### Calculated density, bulk modulus and elastic constant C33 of crystals that contain lithium

Calculations with PET-OMat-S in UPET gave the density, bulk modulus and elastic constant C33 of 20 crystals that contain lithium, which are collected in the table below. The mean atomic mass was determined from the chemical formula and not from the calculations.

| crystal | density (g/cm³) | mean atomic mass (u) | bulk modulus (GPa) | C33 (GPa) |
|---|---|---|---|---|
| Li3Nb2Ir3B (R3m) | 11.06 | 88.2 | 174.65 | 267.6 |
| LiSnTeSe (R3m) | 5.43 | 83.1 | 33.40 | 53.8 |
| LiMgBi (P4/nmm) | 5.66 | 80.1 | 35.87 | 58.4 |
| LiInSe2 (I-42d) | 4.29 | 69.9 | 30.87 | 44.7 |
| Li2ScVRh4 (R-3m) | 7.81 | 65.2 | 138.64 | 213.3 |
| Li4InAgSn2 (R-3m) | 5.44 | 61.0 | 37.24 | 83.1 |
| LiFe3Co3Ge4 (R3m) | 7.69 | 58.3 | 137.78 | 265.9 |
| NaLi2ZrCuSe4 (P-42m) | 3.51 | 56.4 | 24.89 | 55.5 |
| LiFe3Co3SiGe3 (R3m) | 7.32 | 54.3 | 148.09 | 296.1 |
| Li3SbSe3 (R-3) | 3.84 | 54.2 | 23.87 | 42.5 |
| NaLiCu2Se2 (P4mm) | 4.84 | 52.5 | 30.66 | 25.6 |
| Li2AgP (P6_3/mmc) | 4.05 | 38.2 | 55.12 | 106.4 |
| LiZn (CsCl type) | 4.09 | 36.2 | 35.06 | 40.4 |
| LiNbO3 (R3c) | 4.44 | 29.6 | 105.67 | 209.5 |
| BaLi4N2 (I4_1/amd) | 3.01 | 27.6 | 51.81 | 130.7 |
| Li2ZnSi3 (P3m1) | 2.89 | 27.3 | 66.30 | 122.7 |
| Li2VCo3O8 (R3m) | 4.62 | 26.4 | 125.56 | 200.8 |
| Li3CoF6 (R-3) | 3.14 | 19.4 | 50.73 | 73.2 |
| Li4VO4 (I-4) | 2.05 | 15.9 | 55.98 | 88.6 |
| Li4NCl (R-3m) | 1.68 | 12.9 | 39.51 | 71.3 |

A higher bulk modulus was usually found in the crystals whose elastic constant C33 was higher. One exception was NaLi2ZrCuSe4, whose elastic constant C33 of 55.5 GPa was higher than the 40.4 GPa of LiZn, while its bulk modulus, 24.89 GPa, was lower than that of LiZn, 35.06 GPa. No crystal in the table exceeded LiFe3Co3SiGe3 in elastic constant C33 (296.1 GPa), and none fell below NaLiCu2Se2 (25.6 GPa). These calculations did not show whether all of the crystals could actually be made, and some of them existed only on paper.